Calculated values of ionisation energy and minimum direct gap are given below for 16 films that contain indium. All were obtained with LDA using GPAW 26.7.0. Prior to these calculations, all structures were relaxed using PBEsol.

```
crystal           crystal structure    film  ionisation energy (eV)  minimum direct gap (eV)
NaInSe2(11-20)                 R-3m   7.9 Å                    5.64                    1.690
In3SbP2(100)                  I-4m2  10.8 Å                    4.86                    0.468
InAs(110)               zinc blende  10.7 Å                    4.96                    0.609
Al3InAs4(010)                    Cm  10.2 Å                    5.31                    1.129
AlIn2P3(010)                     Cc  12.2 Å                    5.49                    1.479
AlIn4As2P3(010)                  Cm   6.2 Å                    5.35                    0.715
VInC2(11-20)                    R3m  10.2 Å                    4.49                    0.459
InAuTe2(11-20)                 P3m1   9.1 Å                    5.12                    0.882
AlGaInP3(11-20)                P3m1   7.9 Å                    5.64                    1.506
In3Sb2As(100)                 I-4m2   9.1 Å                    4.79                    0.542
Ga3InSb2AsP(010)                 Cm   4.2 Å                    5.13                    1.587
LiInTe2(11-20)                 P3m1   6.8 Å                    5.39                    1.200
GaIn2Sb3(11-20)                P3m1   9.0 Å                    4.64                    0.837
Ga2InP3(100)                  I-4m2   5.9 Å                    5.39                    0.726
GaInP2(11-20)                  P3m1   6.0 Å                    5.72                    1.298
LiInO2(11-20)                  R-3m   6.4 Å                    5.91                    1.554
```

Crystals with a larger minimum direct gap tend to have a higher ionisation energy as well. This tendency is not followed by Ga3InSb2AsP(010) and GaInP2(11-20). Although Ga3InSb2AsP(010) has the larger minimum direct gap (1.587 eV against 1.298 eV), its ionisation energy is lower (5.13 eV against 5.72 eV). InAuTe2(11-20) and AlIn4As2P3(010) also depart from the tendency. Although a larger minimum direct gap is found for InAuTe2(11-20) (0.882 eV against 0.715 eV), its ionisation energy is lower, with 5.12 eV against 5.35 eV for AlIn4As2P3(010). Of all entries, the minimum direct gap is largest for NaInSe2(11-20) (1.690 eV) and smallest for VInC2(11-20) (0.459 eV).